**Crystals of four elements and their calculated minimum optical phonon frequency, density and bulk modulus**

Using r2SCAN in the unnamed plane-wave code, we obtain the minimum optical phonon frequency, density and bulk modulus of 11 crystals of four elements. The table below lists the results.

| crystal | structure | min. optical phonon at Γ (cm⁻¹) | density (g/cm³) | bulk modulus (GPa) |
|---|---|---|---|---|
| ZnCdSn2O4 | P4/mmm | -363 | 7.110 | 125.17 |
| MgCd5Se3S3 | P3m1 | 23 | 4.779 | 55.27 |
| In4SbAsP2 | Pm | 35 | 5.186 | 57.05 |
| TaAl5CuW | P4/mmm | 41 | 7.828 | 156.30 |
| Na2SrCdSb2 | Pmc2_1 | 46 | 4.582 | 31.56 |
| Hf3Al2WC2 | P3m1 | 58 | 10.663 | 162.35 |
| AlGaInP3 | P3m1 | 61 | 3.809 | 80.56 |
| Sr2Ca2As2O | Imm2 | 70 | 3.974 | 53.38 |
| TiTaAlRh | P4mm | 113 | 9.442 | 168.57 |
| Hf2TaNbC4 | P4/mmm | 117 | 11.973 | 284.56 |
| LuSc2AlO6 | R3 | 161 | 5.707 | 194.80 |

- The density ranges from 3.809 g/cm³ for AlGaInP3 to 11.973 g/cm³ for Hf2TaNbC4.
- The density and the bulk modulus largely go together: a higher density usually comes with a higher bulk modulus.
- The tendency does not hold for MgCd5Se3S3 and AlGaInP3. With 4.779 g/cm³ against 3.809 g/cm³, MgCd5Se3S3 has the higher density, yet its bulk modulus is lower: 55.27 GPa against 80.56 GPa.
- For the crystals that contain tantalum, 3 in number, the mean density is 9.748 g/cm³, while the remaining crystals average 5.726 g/cm³.

The table lists imaginary phonon frequencies as negative numbers. Any negative value therefore marks a structure that is not stable in this form.